Comparing point defects in crystals that contain gallium by change in volume per atom, distance to the site's neighbours and density of states near the Fermi level

Below are 10 point defects in crystals that contain gallium with their change in volume per atom, distance to the site's neighbours and density of states near the Fermi level, as calculated in the unnamed plane-wave code with r2SCAN.

\begin{tabular}{lrrrrr}
\hline
crystal & crystal structure & defect & change in volume (\%) & mean distance to neighbours (Å) & DOS within 0.4 eV of the Fermi level (states/eV per atom) \\
\hline
GaTe & rock salt & P-doped, cell of 32 atoms & -2.006 & 2.6497 & 0.36 \\
Ba5Ga5Sn & P-6m2 & Sr-doped, cell of 33 atoms & -0.818 & 3.5460 & 0.36 \\
Al2GaCo3 & P4/mmm & Cu-doped, cell of 24 atoms & -0.584 & 2.4615 & 0.39 \\
Lu2Ga8Co & P4/mmm & 6.25\% Al & -0.278 & 2.4605 & 0.30 \\
Ti10Ga6C & P-31m & 3.33\% Ta & 0.155 & 2.6928 & 0.82 \\
Ga2BiSb & R3m & 14.3\% Te & 0.737 & 2.7661 & 0.13 \\
Ga3Pt2 & P-3m1 & 3.7\% Cd & 0.819 & 2.7305 & 0.22 \\
Ti2Ga & P6\_3/mmc & In-doped, cell of 36 atoms & 1.296 & 2.8760 & 0.98 \\
LaGa2PtIr & Cmme & Sn-doped, cell of 30 atoms & 1.433 & 2.6192 & 0.51 \\
Ti2GaC & P6\_3/mmc & 25\% Si & 4.729 & 2.6923 & 0.51 \\
\hline
\end{tabular}

In terms of distance to the site's neighbours, Lu2Ga8Co with 6.25% Al sits at the low end with 2.4605 Å and Sr-doped Ba5Ga5Sn at the high end with 3.5460 Å. The distance to the site's neighbours and the change in volume per atom show no obvious trend against each other in this set.